The following table gives work function and density of states near the Fermi level for 17 films with (100) faces. These are calculated values, obtained with VASP at the PW91 level. Before these calculations, all structures had been relaxed using PBEsol.

| crystal | crystal structure | film | work function (eV) | DOS within 0.2 eV of the Fermi level (states/eV per atom) |
|---|---|---|---|---|
| HfTiSi2(100) | Pmn2_1 | 9.2 Å | 3.750 | 0.483 |
| ScAu2(100) | I4/mmm | 8.8 Å | 3.983 | 0.554 |
| GeSn(100) | C2/m | 16.1 Å | 4.323 | 0.456 |
| TiSi(100) | Cmmm | 14.5 Å | 3.841 | 0.661 |
| Pt2SiGe(100) | Pmn2_1 | 7.3 Å | 4.849 | 0.411 |
| VSbTe4(100) | Pmn2_1 | 7.2 Å | 4.676 | 0.599 |
| ZrTiSi2(100) | Pmn2_1 | 7.4 Å | 3.751 | 0.604 |
| Mg3RuC4(100) | Immm | 8.5 Å | 3.762 | 0.370 |
| ZrCo2Si2(100) | I4/mmm | 7.4 Å | 4.529 | 0.999 |
| Si3C(100) | Pmn2_1 | 5.0 Å | 4.561 | 0.185 |
| CoWSi(100) | Pnma | 9.0 Å | 4.854 | 0.931 |
| CuAg2Sn(100) | P2_1/m | 14.6 Å | 4.339 | 0.296 |
| NbIrSi(100) | Pnma | 9.6 Å | 4.826 | 0.499 |
| NiPtSi(100) | I-4m2 | 9.7 Å | 5.081 | 0.426 |
| AlCuRu2(100) | Pmn2_1 | 6.5 Å | 4.825 | 0.846 |
| NiPtSiGe(100) | Pmn2_1 | 3.5 Å | 4.853 | 0.621 |
| LuNi2B2C(100) | I4/mmm | 6.9 Å | 4.319 | 0.504 |

The work function and the density of states near the Fermi level do not appear to be related in any consistent way here.